Crystals of space group C2/m and their calculated bulk modulus, longitudinal speed of sound and mean nearest-neighbour distance

For each of 13 crystals of space group C2/m, the workflow calculated the bulk modulus, longitudinal speed of sound and mean nearest-neighbour distance with SevenNet-l3i5, using SevenNet 0.13.0. The results are collected in the following table.

| crystal | bulk modulus (GPa) | longitudinal speed of sound (km/s) | mean nearest-neighbour distance (Å) |
|---|---|---|---|
| TlAu7O4 | 56.9 | 2.360 | 2.0850 |
| Ge3Bi2Te3Se3 | 42.6 | 3.239 | 2.8954 |
| MgHf4Pt | 110.8 | 3.371 | 2.9264 |
| Na7LiO8 | 45.5 | 5.403 | 1.9788 |
| HfSi3S8 | 62.4 | 5.451 | 2.2887 |
| ScIn2Cu3O6 | 122.2 | 5.498 | 1.9287 |
| Hf2NbVN4 | 246.4 | 6.062 | 2.1627 |
| Li2Al3CuO6 | 87.5 | 6.263 | 1.9147 |
| Li2Al3AuO6 | 141.8 | 6.355 | 1.8983 |
| Li2Al3AgO6 | 133.9 | 6.433 | 2.0013 |
| Nb8Ag2O21 | 195.1 | 6.784 | 2.0007 |
| Sc3In2N5 | 181.0 | 7.189 | 2.2826 |
| Mg4ZrSiO8 | 139.6 | 7.920 | 1.9216 |

As a broad tendency, the crystals with a higher bulk modulus are also the ones with a higher longitudinal speed of sound, though not in every case. The tendency does not hold for Hf2NbVN4 and Mg4ZrSiO8. Here the crystal with the higher bulk modulus is Hf2NbVN4 (246.4 GPa against 139.6 GPa), but the longitudinal speed of sound of Hf2NbVN4 (6.062 km/s) is lower than that of Mg4ZrSiO8 (7.920 km/s). The highest longitudinal speed of sound in this set belongs to Mg4ZrSiO8 (7.920 km/s), and the lowest longitudinal speed of sound belongs to TlAu7O4 (2.360 km/s). Whether every crystal listed here can actually be made is not something these calculations reveal, and some are known only as hypothetical structures.